# Mean nearest-neighbour distance, net spin moment per atom and density for crystals of space group R3m

For 6 crystals of space group R3m we ran PBEsol calculations in VASP 6.6.1. The table shows the resulting mean nearest-neighbour distance, net spin moment per atom and density. The mean atomic mass in the table is not a calculated result. It follows directly from the formula.

| crystal | mean nearest-neighbour distance (Å) | net moment per atom (μB) | density (g/cm³) | mean atomic mass (u) |
|---|---|---|---|---|
| GdYPt2Sb2 | 2.83 | 1.167 | 10.4 | 146.64 |
| FePO3 | 1.71 | 0.000 | 3.6 | 26.96 |
| Mn2CdNiSb2 | 2.57 | 1.238 | 7.3 | 87.42 |
| Li2Mn3NiO8 | 1.88 | 0.499 | 4.6 | 26.10 |
| Fe3Co3Si2 | 2.39 | 1.303 | 7.8 | 50.06 |
| Co3PtRh | 2.49 | 1.169 | 12.9 | 94.96 |

If you compare pairs of crystals, the one with the higher mean atomic mass mostly also has the larger mean nearest-neighbour distance. An example that breaks the pattern: FePO3 (mean atomic mass 26.96 u, mean nearest-neighbour distance 1.71 Å) and Li2Mn3NiO8 (mean atomic mass 26.10 u, mean nearest-neighbour distance 1.88 Å). Although the mean atomic mass of FePO3 is higher, its mean nearest-neighbour distance is smaller. The largest mean nearest-neighbour distance in the table belongs to GdYPt2Sb2 (2.83 Å). The smallest mean nearest-neighbour distance belongs to FePO3 (1.71 Å).

A calculated crystal is not always one that can be made. Some of the crystals here exist only on paper, and calculations like these cannot settle the question.